The table below collects the distance to the site's neighbours and change in volume per atom of 13 silicon-doped crystals, all of which were calculated at the GFN1-xTB level with tblite.

| crystal | crystal structure | defect | mean distance to neighbours (Å) | change in volume (%) |
|---|---|---|---|---|
| Ti4C3 | R-3m | Si-doped, cell of 28 atoms | 2.597 | 3.90 |
| Ge | diamond | Si-doped, cell of 32 atoms | 2.485 | -0.34 |
| Ge7Sn | Cm | Si-doped, cell of 32 atoms | 2.478 | -0.38 |
| Al3BAs4 | Amm2 | Si-doped, cell of 32 atoms | 2.414 | 2.54 |
| Al3Ga2SbAs4 | R3m | Si-doped, cell of 40 atoms | 2.391 | 0.28 |
| AlGa2As3 | P3m1 | Si-doped, cell of 36 atoms | 2.381 | 1.24 |
| GaAlAs2 | P3m1 | Si-doped, −0.8% biaxial strain in the (0001) plane, cell of 36 atoms | 2.365 | 0.59 |
| Al3Ga4As7 | Cm | Si-doped, cell of 28 atoms | 2.360 | 0.72 |
| Al3Ga5As8 | P3m1 | Si-doped, cell of 48 atoms | 2.357 | 0.48 |
| Al2Ga3As2P3 | R3m | Si-doped, cell of 30 atoms | 2.354 | 0.41 |
| B6AsP5 | Cm | Si-doped, cell of 36 atoms | 1.985 | 0.76 |
| BN | P-6m2 | Si-doped, cell of 36 atoms | 1.719 | -0.84 |
| Ga2O3 | C2/m | Si-doped, cell of 30 atoms | 1.661 | 1.91 |

Knowing the change in volume per atom of a crystal in this set says little about its distance to the site's neighbours, since the two vary without any evident pattern. Si-doped BN has the smallest change in volume per atom in the table, -0.84 %, whereas that of Si-doped Ti4C3, 3.90 %, is the largest.